## Calculated mean nearest-neighbour distance and density of crystals of space group R3m

I ran r2SCAN+SOC calculations in the unnamed code for 11 crystals of space group R3m, and the table below gives the mean nearest-neighbour distance and density that came out of them. Unlike the other columns, the mean atomic mass was not calculated but simply taken from the formula.

| crystal | mean nearest-neighbour distance (Å) | mean atomic mass (u) | density (g/cm³) |
|---|---|---|---|
| AgCSN | 1.5441 | 41.5 | 3.04 |
| Si4Sn | 2.3981 | 46.2 | 3.36 |
| Al2O3 | 1.8643 | 20.4 | 3.75 |
| ZnInPTe | 2.4709 | 84.7 | 5.19 |
| In2PN | 2.2733 | 68.7 | 5.60 |
| Ti7TaC4 | 2.1007 | 47.0 | 5.82 |
| Ga2O3 | 1.9411 | 37.5 | 6.11 |
| In2SbN | 2.3486 | 91.4 | 6.29 |
| HgZnTe2 | 2.6980 | 130.3 | 6.81 |
| In2O3 | 2.1233 | 55.5 | 6.87 |
| ZrTaCN | 2.2322 | 74.5 | 10.62 |

The mean nearest-neighbour distance and the mean atomic mass broadly go together here, so that a larger mean nearest-neighbour distance usually comes with a higher mean atomic mass. Not every pair fits, though. Si4Sn has a mean nearest-neighbour distance of 2.3981 Å and ZrTaCN one of 2.2322 Å, so Si4Sn is the one with the larger mean nearest-neighbour distance, and still its mean atomic mass of 46.2 u is lower than the 74.5 u of ZrTaCN.